Calculated substitution energy and distance to the site's neighbours of silicon-doped crystals

We calculated the substitution energy and distance to the site's neighbours of 13 silicon-doped crystals at the r2SCAN level with GPAW. The values are listed in the table below.

| crystal | crystal structure | defect | substitution energy (eV) | mean distance to neighbours (Å) |
|---|---|---|---|---|
| GaAlAs2 | P2/m | Si-doped, cell of 32 atoms | 1.31 | 2.418 |
| CaCuP | P6_3/mmc | Si-doped, cell of 24 atoms | 1.62 | 2.325 |
| AlGa3SbAs3 | Pmm2 | Si-doped, cell of 32 atoms | 1.72 | 2.418 |
| NbAsO5 | P4/nmm | Si-doped, cell of 28 atoms | -2.86 | 1.632 |
| Ga2InBi2Sb | P3m1 | Si-doped, cell of 24 atoms | 1.23 | 2.753 |
| GaB2As3 | P3m1 | Si-doped, cell of 24 atoms | 0.89 | 2.370 |
| AlIn2AsP2 | P3m1 | Si-doped, cell of 24 atoms | 1.66 | 2.551 |
| B6P | R-3m | Si-doped, cell of 28 atoms | 3.97 | 1.973 |
| Ge | diamond | Si-doped, cell of 32 atoms | 0.06 | 2.419 |
| Na3P | P6_3/mmc | Si-doped, cell of 24 atoms | 2.63 | 3.125 |
| B3AsP2 | Pmm2 | Si-doped, cell of 24 atoms | 2.33 | 2.214 |
| AlF3 | R-3c | Si-doped, cell of 32 atoms | 6.69 | 1.886 |
| AlGaIn2As4 | P3m1 | Si-doped, cell of 32 atoms | 1.90 | 2.469 |

Across the table, the distance to the site's neighbours is largest for Si-doped Na3P (3.125 Å) and smallest for Si-doped NbAsO5 (1.632 Å). For the crystals considered here, knowing the distance to the site's neighbours gives little indication of the substitution energy.

Only neutral defects were treated, with the pure elements taken as the source and sink of exchanged atoms.